Shear modulus, electron–phonon coupling constant and phonon-limited resistivity at 300 K of crystals that contain germanium

This data set contains 8 crystals that contain germanium. For each, the unnamed code with PBEsol provides the calculated shear modulus, electron–phonon coupling constant and phonon-limited resistivity at 300 K.

| crystal | shear modulus (GPa) | electron–phonon coupling λ | resistivity from phonons at 300 K (μΩ cm) |
|---|---|---|---|
| ZrTaV2Ge2 (P4mm) | 66.31 | 0.31 | 26 |
| BaAl2AuGe (I4mm) | 40.43 | 0.34 | 26 |
| Ti2MoSi4Ge2 (C222) | 133.60 | 0.24 | 18 |
| HfTaV2Ge2 (P4mm) | 64.02 | 0.31 | 25 |
| Ti2NbGe6 (C222) | 108.73 | 0.26 | 19 |
| Ti2VSi4Ge2 (C222) | 128.92 | 0.22 | 15 |
| TiRu2Ge (P4/mmm) | 96.60 | 0.29 | 26 |
| Ti2TaSi4Ge2 (C222) | 131.69 | 0.24 | 14 |

As a rule, though not without exceptions, the shear modulus is lower where the electron–phonon coupling constant is larger. Compare Ti2MoSi4Ge2 with Ti2VSi4Ge2: Ti2MoSi4Ge2 has a larger electron–phonon coupling constant (0.24 against 0.22), and still its shear modulus is higher (133.60 GPa against 128.92 GPa). At 133.60 GPa, the shear modulus of Ti2MoSi4Ge2 is the highest in the table. BaAl2AuGe sits at the other end with 40.43 GPa.